### Table of density, shear modulus and elastic constant C33 for crystals of space group P-4m2

Below are the calculated density, shear modulus and elastic constant C33 of 13 crystals of space group P-4m2. All values come from PET-OMat-S+D3(BJ) calculations in UPET.

| crystal | density (g/cm³) | shear modulus (GPa) | C33 (GPa) |
|---|---|---|---|
| Ga3InAs4 | 5.3 | 32.8 | 93.8 |
| Ga3InSb4 | 5.6 | 25.2 | 68.9 |
| Ga3InN4 | 6.3 | 89.2 | 235.5 |
| GaIn5P6 | 4.7 | 33.0 | 97.0 |
| Ga3InP4 | 4.3 | 42.1 | 115.2 |
| Cd2TeS | 5.4 | 13.2 | 57.6 |
| ZnHgI4 | 5.7 | 6.9 | 16.1 |
| Cd2SeS | 5.2 | 15.2 | 64.8 |
| ZrTiCo2Sb2 | 8.0 | 82.2 | 288.4 |
| ZrTiCo2Bi2 | 10.1 | 68.4 | 261.7 |
| Zn2SeS | 4.8 | 30.7 | 93.6 |
| YScN2 | 4.2 | 36.6 | 140.7 |
| CsRbMgSe2 | 3.8 | 9.7 | 41.0 |

Crystals with a higher elastic constant C33 mostly have a higher shear modulus as well. ZrTiCo2Sb2 does not follow this tendency: its elastic constant C33 is higher than that of Ga3InN4 (288.4 GPa compared with 235.5 GPa), yet its shear modulus is lower (82.2 GPa compared with 89.2 GPa). The shear modulus ranges from 6.9 GPa for ZnHgI4 to 89.2 GPa for Ga3InN4.